### Point defects in crystals that contain oxygen: change in volume per atom and distance to the site's neighbours

The table lists change in volume per atom and distance to the site's neighbours for 13 point defects in crystals that contain oxygen, calculated with PET-OMat-S in UPET.

| crystal | crystal structure | defect | change in volume (%) | mean distance to neighbours (Å) |
|---|---|---|---|---|
| ZrSiO4 | I4_1/a | 3.12% N | 0.39 | 1.7391 |
| Mg2P2O7 | C2/m | 16.7% Ge | 3.31 | 1.7512 |
| MnSi2O5 | C2/c | Ga-doped, cell of 32 atoms | 4.71 | 1.8267 |
| HfSiN2O | P2_1 | Ga-doped, cell of 30 atoms | 2.95 | 1.8990 |
| NaNiO2 | C2/m | 12.5% N | -0.12 | 1.9265 |
| LaAlO3 | R-3c | 16.7% N | 1.63 | 1.9578 |
| Al2NiO4 | spinel | Mg-doped, cell of 28 atoms | 1.19 | 2.0656 |
| YCuO2 | R-3m | Hf-doped, cell of 28 atoms | -2.12 | 2.1177 |
| NaRhO2 | R-3m | Ni-doped, +0.75% biaxial strain in the (0001) plane, cell of 28 atoms | 0.07 | 2.1240 |
| SnO2 | rutile | 6.25% N, +3% biaxial strain in the (001) plane | 0.42 | 2.1331 |
| AlInO3 | R32 | Sc-doped, cell of 40 atoms | -0.66 | 2.1443 |
| AlBi3O6 | R3 | Pb-doped, cell of 30 atoms | 0.54 | 2.6165 |
| Ba3Zr2O7 | I4/mmm | 7.14% As | 6.65 | 2.6451 |

The largest value of distance to the site's neighbours is found for Ba3Zr2O7 with 7.14% As, the smallest for ZrSiO4 with 3.12% N. The two values are 2.6451 Å and 1.7391 Å. Sorting the entries by change in volume per atom does not produce any recognizable order in distance to the site's neighbours. Averaged over the 3 crystals that contain silicon, the distance to the site's neighbours is 1.8216 Å. Averaged over the rest, it is 2.1482 Å.